**Calculation record: maximum zone-centre phonon frequency without LO shift, elastic constant C33, elastic constant C11 and density of crystals of four elements**

The table lists the calculated maximum zone-centre phonon frequency without LO shift, elastic constant C33, elastic constant C11 and density of 8 crystals of four elements. All values were obtained with MACE-MPA-0 in MACE 0.3.16.

```
crystal     structure  max. phonon at Γ, no LO shift (cm⁻¹)  C33 (GPa)  C11 (GPa)  density (g/cm³)
MgCu2SiO4       P-3m1                                 732.3     302.63     197.22             4.65
ScGaCu2O4       P-3m1                                 680.1     347.09     184.91             5.11
Zr2AuBiO6      P4/mmm                                 686.2     280.76     262.96             7.96
InCu2Au2Bi       I4mm                                 166.2     104.37      95.12            11.86
Li2FeIrO4        R-3m                                 540.8     148.18     143.49             6.77
AgAuPd2Sb2       P3m1                                 121.9      80.30     118.57            10.99
AlGa2InSb4       P3m1                                 281.0      91.09      79.02             5.10
HfCr2CN2       I4/mmm                                 522.2     349.49     315.43             8.82
```

In most cases, a higher maximum zone-centre phonon frequency without LO shift goes with a lower density. Zr2AuBiO6 and AlGa2InSb4 depart from this tendency. The maximum zone-centre phonon frequency without LO shift of Zr2AuBiO6 is higher (686.2 cm⁻¹ against 281.0 cm⁻¹), but its density is higher (7.96 g/cm³ against 5.10 g/cm³). The maximum zone-centre phonon frequency without LO shift is highest for MgCu2SiO4, at 732.3 cm⁻¹, and lowest for AgAuPd2Sb2, at 121.9 cm⁻¹.